Crystals of space group P2_1 compared by volume per atom, band gap on the k-point mesh and maximum atomic spin moment

We calculated the volume per atom, band gap on the k-point mesh and maximum atomic spin moment of 10 crystals of space group P2_1. The method was PBE, and the runs were done in VASP. Zero stands for any gap under 0.1 eV.

| crystal | volume per atom (Å³) | gap on the k-point mesh (eV) | max. spin moment of an atom (μB) |
|---|---|---|---|
| CrCoSi6As6 | 18.43 | 0.4 | 2.6 |
| CrCoSi6P6 | 16.37 | 0.4 | 2.6 |
| LaCrIr | 22.96 | 0.0 | 2.3 |
| VCdAu4 | 18.34 | 0.0 | 2.3 |
| FeCoSi6P6 | 15.59 | 0.0 | 0.8 |
| NiGe3P3 | 17.67 | 0.0 | 0.0 |
| Ni2Bi3Sb | 22.97 | 0.0 | 0.0 |
| CoGe3As3 | 19.04 | 0.6 | 0.0 |
| CoSi3P3 | 15.49 | 1.2 | 0.0 |
| MnCoSi11Ge | 15.14 | 0.0 | 0.0 |

In the table, Ni2Bi3Sb has the largest volume per atom. That value is 22.97 Å³. At the other end sits MnCoSi11Ge, with 15.14 Å³. Now compare the volume per atom with the maximum atomic spin moment. In this table there is no clear relation between them.

Look at the 5 crystals that contain silicon. On average their volume per atom is 16.20 Å³. For the rest it is 20.20 Å³. Take LaCrIr and Ni2Bi3Sb. The volume per atom barely differs, 22.96 Å³ versus 22.97 Å³. The maximum atomic spin moment does differ, 2.3 μB versus 0.0 μB.